This table contains 10 films with (100) faces together with their surface energy and mean nearest-neighbour distance, each calculated with EAM as implemented in LAMMPS.

| crystal | crystal structure | film | surface energy (J/m²) | mean nearest-neighbour distance (Å) |
|---|---|---|---|---|
| Al5Ni2(100) | C2/m | 4.4 Å | 1.47 | 2.463 |
| CoNiCu(100) | C2/m | 12.2 Å | 1.92 | 2.501 |
| Al2Ni(100) | C2/m | 12.8 Å | 1.26 | 2.541 |
| CoCuAg2(100) | Ama2 | 4.3 Å | 1.14 | 2.558 |
| AlCu3Pt4(100) | I4/mmm | 9.9 Å | 2.28 | 2.602 |
| CuAu2Pt3(100) | C2/m | 8.5 Å | 1.88 | 2.638 |
| Pd3Pt2(100) | C2/m | 4.0 Å | 2.10 | 2.655 |
| W3Mo2(100) | C2/m | 13.0 Å | 3.01 | 2.695 |
| Pd2Pt3(100) | C2/m | 8.0 Å | 2.07 | 2.699 |
| Ag3Pd(100) | I4/mmm | 4.1 Å | 1.12 | 2.750 |

Within this table, the mean nearest-neighbour distance cannot be inferred from the surface energy. The two show no clear trend. With 3.01 J/m², the surface energy of W3Mo2(100) is the highest in the set. With 1.12 J/m², that of Ag3Pd(100) is the lowest.